## Net spin moment per atom, mean nearest-neighbour distance and formation energy of crystals that contain vanadium

The table lists the net spin moment per atom, mean nearest-neighbour distance and formation energy of 9 crystals that contain vanadium, as calculated with PBEsol in VASP. No calculation is required for the mean atomic mass, which is determined by the formula.

\begin{tabular}{lrrrrr}
\hline
crystal & structure & net moment per atom (μB) & mean nearest-neighbour distance (Å) & mean atomic mass (u) & formation energy (eV/atom) \\
\hline
VCo2Sn & Heusler & 0.735 & 2.57 & 71.9 & -0.118 \\
VInSe4 & P2\_1/c & 0.243 & 2.51 & 80.3 & -0.439 \\
Ti4V4Mn4FeCo3 & I4mm & 0.104 & 2.47 & 53.0 & -0.325 \\
VNi2Pd3Si3 & Amm2 & 0.130 & 2.38 & 63.5 & -0.514 \\
VNi2PtSi4 & Pm & 0.073 & 2.31 & 59.5 & -0.377 \\
LaVO3 & Pnma & 0.399 & 2.06 & 47.6 & -3.043 \\
Ti3VO8 & C222 & 0.081 & 1.91 & 26.9 & -2.957 \\
VCr2O6 & P-42\_1m & 0.555 & 1.87 & 27.9 & -2.168 \\
EuVO4 & I4\_1/amd & 1.000 & 1.82 & 44.5 & -2.836 \\
\hline
\end{tabular}

Where the formation energy is higher, the mean nearest-neighbour distance is, as a rule, larger too. An exception is formed by VCr2O6 and LaVO3: the formation energy of VCr2O6 (-2.168 eV/atom) is higher than that of LaVO3 (-3.043 eV/atom), yet its mean nearest-neighbour distance (1.87 Å) is smaller than that of LaVO3 (2.06 Å).